**Films with (010) faces: density of states near the Fermi level and work function**

We look at 11 films with (010) faces. Their density of states near the Fermi level and work function were calculated with PBE. The code was VASP.

| crystal | crystal structure | film | DOS within 0.2 eV of the Fermi level (states/eV per atom) | work function (eV) |
|---|---|---|---|---|
| WMoSi3Ge(010) | Amm2 | 4.6 Å | 0.71 | 4.37 |
| TiSi(010) | Cmmm | 14.6 Å | 0.69 | 3.55 |
| PtW2Si2Ge(010) | – | 8 Å, Pt at the surface | 0.69 | 4.73 |
| TaW2(010) | Fmmm | 11.5 Å | 0.67 | 4.75 |
| WMo3N2(010) | Imm2 | 8.5 Å | 0.65 | 4.00 |
| Nb3Al4W3Si8(010) | – | 12 Å, Al at the surface | 0.54 | 3.31 |
| Ta3WO8(010) | Cmmm | 10.6 Å | 0.54 | 4.34 |
| Al5Cu3Rh2(010) | Cm | 4.1 Å | 0.50 | 4.43 |
| Al2NiCu(010) | Cm | 5.8 Å | 0.50 | 4.14 |
| AlNi2As(010) | Pmc2_1 | 17.0 Å | 0.48 | 4.65 |
| Cu2AgSn(010) | P2_1/m | 6.7 Å | 0.32 | 4.46 |

Sorting by density of states near the Fermi level gives no clear order in work function. The two look unrelated in this set. The density of states near the Fermi level ranges from 0.32 states/eV per atom for Cu2AgSn(010) to 0.71 states/eV per atom for WMoSi3Ge(010).